Here we give the minimum direct gaps for 9 crystals of three elements. These are calculated values, obtained with optB88-vdW in CP2K. The atomic positions and cell shapes had already been relaxed with PBEsol, not with the method used for these calculations. Keep in mind that the mean atomic mass is taken from the formula and is not an output of the calculations.

```
crystal   structure  minimum direct gap (eV)  mean atomic mass (u)
Na6I3N        Fm-3m                    0.761                 53.26
SrCu2Se2     I4/mmm                    0.880                 74.53
Al4Sb3P       P-4m2                    0.924                 63.02
GaBP2           R3m                    1.254                 35.62
Zn5SeS4         R3m                    1.584                 53.41
Y3GaN4        P-4m2                    1.675                 49.06
Al2InP3       I-4m2                    1.931                 43.62
GaAlN2       P4/mmm                    2.188                 31.18
KLuF4          R-3m                    6.569                 48.34
```

Crystals with a higher mean atomic mass tend to have a smaller minimum direct gap, though not without exceptions. The rule does not hold for every pair. Although Al4Sb3P has the higher mean atomic mass (63.02 u, compared with 53.26 u for Na6I3N), its minimum direct gap of 0.924 eV is larger than the 0.761 eV of Na6I3N. Although the mean atomic mass of Y3GaN4 (49.06 u) is close to that of KLuF4 (48.34 u), their minimum direct gap differs clearly, at 1.675 eV and 6.569 eV. At the two ends of the minimum direct gap range stand KLuF4, at the top with 6.569 eV, and Na6I3N, at the bottom with 0.761 eV.